Below are change in volume per atom and maximum gap near the Fermi level of 6 point defects in crystals that contain oxygen, calculated with PBE using ABINIT 10.8.3.

```
crystal,crystal structure,defect,change in volume (%),max. gap near the Fermi level (eV)
PbTiO3,P4mm,25% Al,0.50,2.556
ZnO,zinc blende,25% Cl,19.70,0.290
MgZnO2,P4/mmm,25% In,7.78,0.666
SiGe3O8,C2/m,16.7% Ga,1.17,2.079
MgZn3O4,Pm,12.5% N,-0.22,0.852
Ba2PbO4,I4/mmm,25% F,8.60,0.304
```

PbTiO3 with 25% Al has the largest maximum gap near the Fermi level (2.556 eV), ZnO with 25% Cl the smallest (0.290 eV). Crystals with a larger change in volume per atom mostly have a smaller maximum gap near the Fermi level. One exception is PbTiO3 with 25% Al. Its change in volume per atom is larger than that of MgZn3O4 with 12.5% N (0.50 % vs -0.22 %), but its maximum gap near the Fermi level is larger (2.556 eV vs 0.852 eV). For the 3 entries that contain zinc, the maximum gap near the Fermi level averages 0.603 eV. The remaining ones average 1.646 eV.